For this exercise we take 12 crystals of space group C2/m and tabulate their formation energy and mean nearest-neighbour distance. Every value was calculated with LDA, using SIESTA.

```
crystal      formation energy (eV/atom)  mean nearest-neighbour distance (Å)
In2Ag                            0.0271                                3.029
InNiPt2                         -0.1885                                2.658
GaSbTe2Se                       -0.1950                                2.821
VPt2Te6                         -0.2601                                2.684
NbPt2Te2Se4                     -0.3008                                2.586
Al4CuRu                         -0.3729                                2.564
VPt2Se6                         -0.4203                                2.497
CoNiSi4                         -0.5761                                2.280
ZrPtSe4                         -0.7845                                2.574
VPt2S6                          -0.7917                                2.359
Nb2CN                           -1.1701                                2.184
Mg2SiGeO6                       -2.8127                                1.870
```

The mean nearest-neighbour distance and the formation energy broadly rise together: the crystals with a larger mean nearest-neighbour distance are, for the most part, those with a higher formation energy. This does not hold for every pair. Although the mean nearest-neighbour distance of ZrPtSe4 (2.574 Å) is larger than that of VPt2Se6 (2.497 Å), the formation energy of ZrPtSe4 is lower: -0.7845 eV/atom against -0.4203 eV/atom.

The highest formation energy in the table belongs to In2Ag, at 0.0271 eV/atom, and the lowest to Mg2SiGeO6, at -2.8127 eV/atom. A tidy trend appears in VPt2S6 -0.7917 eV/atom, VPt2Se6 -0.4203 eV/atom, VPt2Te6 -0.2601 eV/atom, where the formation energy goes up with each step down the group.